## Calculated effective hole mass and band gap for a set of crystals of space group Cm

For 8 crystals of space group Cm, the effective hole mass and band gap given here were obtained from calculations with HSE06, performed in the unnamed plane-wave code. The calculations rest on crystal structures obtained beforehand by relaxation with r2SCAN+rVV10. The column for mean atomic mass is derived from the composition of each crystal rather than from the calculations.

| crystal | hole mass (mₑ) | mean atomic mass (u) | band gap (eV) |
|---|---|---|---|
| Mo4Te3S5 | 1.10 | 77.24 | 1.06 |
| Mo4TeS7 | 0.85 | 61.32 | 1.07 |
| W4Te5S3 | 1.28 | 122.46 | 1.21 |
| CuCNO | 2.99 | 26.39 | 4.01 |
| Mo4Te5S3 | 2.04 | 93.17 | 1.08 |
| W2Te3S | 1.20 | 130.42 | 1.14 |
| NaCNO | 2.40 | 16.25 | 6.13 |
| AgCNO | 1.43 | 37.47 | 3.75 |

Among the crystals in the table, CuCNO has the largest effective hole mass, at 2.99 mₑ, and Mo4TeS7 has the smallest effective hole mass, at 0.85 mₑ. The table shows a tendency for the effective hole mass to increase along with the band gap, such that crystals with a larger band gap mostly have a larger effective hole mass.

A counterexample is provided by W4Te5S3 and Mo4Te5S3. With a band gap of 1.21 eV, W4Te5S3 exceeds the 1.08 eV of Mo4Te5S3 in this respect, yet its effective hole mass is smaller: 1.28 mₑ, as opposed to 2.04 mₑ for Mo4Te5S3. A comparison of averages gives a mean effective hole mass of 1.29 mₑ for the 5 crystals that contain sulfur, against 2.27 mₑ for all other entries.